# Films that contain manganese: calculated maximum atomic spin moment and work function

This table collects our r2SCAN results for the maximum atomic spin moment and work function of 12 films that contain manganese. We run all calculations in the unnamed plane-wave code. These calculations start from structures that we relax beforehand with PBE.

| crystal | crystal structure | film | max. spin moment of an atom (μB) | work function (eV) |
|---|---|---|---|---|
| MnPt3(111) | Cu3Au type | 9.1 Å | 4.26 | 5.1 |
| Mn2AlSb(100) | P2_1 | 14.8 Å | 3.69 | 4.3 |
| Hf5Mn2Al3(11-20) | – | 8 Å, Mn at the surface | 3.56 | 3.3 |
| MnCuAs(010) | Pnma | 3.7 Å | 4.09 | 4.0 |
| Mn2AlGa(110) | Pmmm | 8.7 Å | 3.56 | 4.7 |
| Mn2Fe3Ni5(101) | – | 10 Å, Mn at the surface | 3.76 | 4.7 |
| MnFe2Co(010) | Imm2 | 4.0 Å | 3.69 | 4.7 |
| Mn3CdTe4(10-10) | P-3m1 | 3.7 Å | 4.27 | 4.7 |
| MnZnPd4(010) | P2_1/m | 4.1 Å | 4.27 | 4.7 |
| Ti2MnTe6(001) | – | 8 Å, Ti at the surface | 3.54 | 5.0 |
| BaMnCoGe2(010) | Fdd2 | 5.3 Å | 3.70 | 2.7 |
| Mn2AlAs(100) | P2_1 | 4.7 Å | 3.49 | 4.2 |

Of all entries, MnPt3(111) shows the largest work function (5.1 eV) and BaMnCoGe2(010) the smallest work function (2.7 eV). For these crystals, the maximum atomic spin moment tells us little about the work function: the two show no clear relation. The maximum atomic spin moment of MnFe2Co(010) is 3.69 μB and that of BaMnCoGe2(010) is 3.70 μB, almost the same, yet the work function differs clearly, 4.7 eV against 2.7 eV.